**Crystals of space group P-4m2: elastic constant C13, band gap, mean nearest-neighbour distance and minimum optical phonon frequency**

Calculations with r2SCAN in the unnamed plane-wave code gave the elastic constant C13, band gap, mean nearest-neighbour distance and minimum optical phonon frequency of 15 crystals of space group P-4m2, which are collected in this table.

| crystal | C13 (GPa) | band gap (eV) | mean nearest-neighbour distance (Å) | min. optical phonon at Γ (cm⁻¹) |
|---|---|---|---|---|
| Al2SbAs | 46.68 | 1.08 | 2.54 | 86.41 |
| InBP2 | 66.76 | 0.46 | 2.18 | 128.94 |
| Ti2Pt2SiGe | 140.88 | 1.07 | 2.55 | 114.83 |
| InAuSb2 | 48.72 | 0.00 | 2.71 | 37.50 |
| Si3Sn | 51.42 | 0.39 | 2.44 | 106.54 |
| CdHgTeS | 42.19 | 0.15 | 2.65 | 11.88 |
| Si3Ge | 56.91 | 0.56 | 2.37 | 133.96 |
| TaNbC2 | 174.69 | 0.00 | 2.09 | 139.61 |
| TaW7 | 153.09 | 0.00 | 2.61 | 102.89 |
| AlInAs2 | 50.28 | 1.19 | 2.51 | 77.17 |
| Al2BiAs | 41.81 | 0.56 | 2.56 | 69.56 |
| AlBP2 | 72.02 | 0.95 | 2.12 | 203.32 |
| GaBP2 | 69.82 | 0.69 | 2.11 | 180.00 |
| TaSiC2 | 144.58 | 0.00 | 1.97 | 200.17 |
| Gd2O3 | 58.23 | 1.65 | 2.30 | 96.41 |

Where the minimum optical phonon frequency was higher, the elastic constant C13 was usually higher too. Si3Ge and TaW7 went against this. With a minimum optical phonon frequency of 133.96 cm⁻¹, Si3Ge exceeded TaW7, at 102.89 cm⁻¹, yet the elastic constant C13 of Si3Ge was 56.91 GPa and thus lower than the 153.09 GPa of TaW7. The minimum optical phonon frequency of AlBP2, 203.32 cm⁻¹, was close to that of TaSiC2, 200.17 cm⁻¹. Their elastic constants C13 differed clearly, however: 72.02 GPa against 144.58 GPa. Splitting the table into the 3 crystals that contain tantalum and the rest gave mean elastic constants C13 of 157.45 GPa and 62.14 GPa. The elastic constant C13 decreased at every step down the group in the series AlBP2 72.02 GPa, GaBP2 69.82 GPa, InBP2 66.76 GPa.